The following 8 films with (100) faces that contain oxygen are shown with minimum direct gap, ionisation energy and electron affinity. The calculations used PBE0@PBE and were run in GPAW. The geometries come from an earlier relaxation with LDA.

```
crystal      crystal structure    film  minimum direct gap (eV)  ionisation energy (eV)  electron affinity (eV)
SiGeO4(100)             Pmn2_1   4.1 Å                     2.91                   8.892                   5.987
HfGeO4(100)               Cmmm   6.5 Å                     4.34                   9.742                   5.402
InHO2(100)              Pmn2_1   9.8 Å                     4.34                   8.172                   3.882
ZnO(100)              P4_2/mnm   5.6 Å                     4.05                   7.245                   3.195
CO2(100)              P4_12_12   6.0 Å                     7.66                  10.348                   2.686
AlGaO3(100)               C2/m  11.5 Å                     5.91                   8.478                   2.573
ZrHfO4(100)               Pmmn   5.3 Å                     4.99                   6.054                   1.070
HfO2(100)             P4_2/nmc   7.0 Å                     6.32                   7.246                   1.002
```

The minimum direct gap ranges from 2.91 eV for SiGeO4(100) to 7.66 eV for CO2(100). A larger minimum direct gap goes with a smaller electron affinity in most cases here. CO2(100) and ZrHfO4(100) go against this. The minimum direct gap of CO2(100) is larger, 7.66 eV against 4.99 eV. Yet its electron affinity is larger, 2.686 eV against 1.070 eV.